### Calculated band gaps of crystals of space group Pmn2_1 that contain selenium

This memo covers 10 crystals of space group Pmn2_1 that contain selenium. Their band gaps were calculated with GPAW using PBE+D3(BJ), and the results are tabulated below. Unlike the other columns, the mean atomic mass is fixed by the formula and not calculated.

| crystal | band gap (eV) | mean atomic mass (u) |
|---|---|---|
| Sb4Se3S3 | 0.910 | 82.01 |
| W2Se3S | 0.833 | 106.11 |
| Sb4Se5S | 0.818 | 91.40 |
| WMoTeSe3 | 0.694 | 107.38 |
| In4Se3S | 0.475 | 91.03 |
| CuSbSe2 | 0.000 | 85.81 |
| Re2TeSe3 | 0.000 | 122.82 |
| ScNbTe2Se2 | 0.000 | 91.83 |
| WMoTe2Se2 | 0.000 | 115.49 |
| VInSe4 | 0.000 | 80.27 |

Splitting the table, the 4 crystals that contain sulfur give a mean band gap of 0.759 eV and the others 0.116 eV. Comparing band gap with mean atomic mass across the table shows no obvious pattern. With PBE+D3(BJ), calculated band gaps tend to fall below measured values.